Calculated values of bulk modulus, longitudinal speed of sound, maximum zone-centre phonon frequency without LO shift and Poisson's ratio for 13 crystals of space group P3m1 that contain tellurium follow. All runs used PET-OMAD-S in UPET.

```
crystal       bulk modulus (GPa)  longitudinal speed of sound (km/s)  max. phonon at Γ, no LO shift (cm⁻¹)  Poisson's ratio
Pb4TeSe2S                   35.1                                2.70                                204.23           0.3714
MgCd3Te2S2                  47.8                                3.70                                341.82           0.3609
Zn3Cd3TeS5                  61.2                                4.23                                330.47           0.3567
Cd2HgTe2Se                  43.3                                3.08                                164.84           0.3549
MgZnHgTe3                   40.1                                3.14                                259.55           0.3516
ZnCdHgTe3                   42.2                                3.06                                179.02           0.3496
Zn2Cd4Te3Se3                46.8                                3.46                                213.97           0.3447
BeCd2TeSe2                  52.6                                3.77                                505.99           0.3349
ZnBeHgTe3                   47.3                                3.31                                463.83           0.3328
Zn3HgTe4                    45.7                                3.32                                191.56           0.3219
ZnBeCdTe3                   47.0                                3.63                                466.67           0.3108
ZnPb4TeSe4                  41.3                                2.93                                239.32           0.3052
Zn4Te2SeS                   55.8                                4.09                                312.69           0.3030
```

No clear trend links maximum zone-centre phonon frequency without LO shift and Poisson's ratio across these crystals. Averaged over the 9 crystals that contain zinc, the Poisson's ratio is 0.3307. The remaining crystals average 0.3555.

Some of these crystals exist only on paper, and calculations of this kind cannot show whether all of them can be made.